# Table of density, mean nearest-neighbour distance and minimum direct gap for crystals that contain thallium

This page collects calculated density, mean nearest-neighbour distance and minimum direct gap for 6 crystals that contain thallium. The calculations used vdW-DF-C09 in SIESTA. The mean atomic mass is not a calculated result. It follows from the formula.

| crystal | structure | density (g/cm³) | mean atomic mass (u) | mean nearest-neighbour distance (Å) | minimum direct gap (eV) |
|---|---|---|---|---|---|
| Tl2BrCl | R-3m | 6.4 | 131.03 | 3.208 | 2.1 |
| TlCl | rock salt | 6.2 | 119.91 | 3.171 | 2.2 |
| RbTlH2 | P4/mmm | 6.0 | 72.97 | 2.960 | 1.1 |
| YTlS2 | R-3m | 5.9 | 89.35 | 2.847 | 2.4 |
| TlCdCl3 | cubic perovskite | 5.1 | 84.63 | 2.791 | 2.6 |
| Tl2MoO6 | P-31m | 8.5 | 66.74 | 2.009 | 0.9 |

A higher mean atomic mass mostly goes with a larger mean nearest-neighbour distance here. An example against the trend: YTlS2 has a mean atomic mass of 89.35 u, RbTlH2 one of 72.97 u. The mean nearest-neighbour distance of YTlS2 is 2.847 Å, which is smaller than 2.960 Å for RbTlH2.